**Films with (110) faces: surface energy and mean nearest-neighbour distance**

This page collects calculated surface energy and mean nearest-neighbour distance for 15 films with (110) faces. The calculations used PET-MAD-S 1.6 as implemented in UPET.

```
crystal        crystal structure    film  surface energy (J/m²)  mean nearest-neighbour distance (Å)
Rb2BrCl(110)              P4/mmm  11.6 Å                   0.20                                3.404
InBi(110)            zinc blende   4.8 Å                   0.32                                2.903
Ta(110)                      bcc   4.6 Å                   2.52                                2.693
HgSe(110)            zinc blende   6.6 Å                   0.25                                2.628
InAs(110)            zinc blende   8.7 Å                   0.56                                2.622
AlInCu(110)                 Fmmm   4.4 Å                   0.90                                2.566
LaPt2Si2(110)             P4/nmm   4.3 Å                   1.28                                2.521
HfTiSi2(110)              P2_1/m  12.0 Å                   2.26                                2.501
TiSnS4(110)                 Imma  10.2 Å                   0.42                                2.387
HfC(110)               rock salt   4.8 Å                   3.91                                2.261
BSb(110)             zinc blende   7.5 Å                   1.38                                2.229
HfTiN2(110)               P4/mmm   8.7 Å                   1.33                                2.118
HfTiO4(110)             I4_1/amd   7.2 Å                   1.16                                1.866
LaC2(110)                 I4/mmm   5.5 Å                   0.68                                1.736
NaNO2(110)                  Imm2  11.9 Å                   0.17                                1.538
```

The surface energy is highest for HfC(110) and lowest for NaNO2(110), with values of 3.91 J/m² and 0.17 J/m². The mean nearest-neighbour distance and the surface energy show no clear relation in this table. Close in mean nearest-neighbour distance (2.261 Å against 2.229 Å), HfC(110) and BSb(110) still differ clearly in surface energy (3.91 J/m² against 1.38 J/m²).